**Computed lattice parameter a, shear modulus and bulk modulus for crystals of space group P6_3mc that contain sulfur**

Calculations with rev-vdW-DF2 in VASP 6.6.1 yield the lattice parameter a, shear modulus and bulk modulus of the 6 crystals of space group P6_3mc that contain sulfur in the table.

| crystal | a (Å) | shear modulus (GPa) | bulk modulus (GPa) |
|---|---|---|---|
| PtS2 | 3.5623 | 29 | 51 |
| ReTeS | 3.2715 | 27 | 50 |
| TiS2 | 3.3860 | 23 | 39 |
| MoTeS | 3.3479 | 38 | 52 |
| ZrS2 | 3.6579 | 22 | 37 |
| WTeS | 3.3469 | 41 | 53 |

No crystal in the table exceeds the bulk modulus of WTeS (53 GPa), and none falls below that of ZrS2 (37 GPa). Without exception, the sequence by shear modulus is also the sequence by bulk modulus. The mean bulk modulus is 52 GPa for the 3 crystals that contain tellurium and 42 GPa for all others.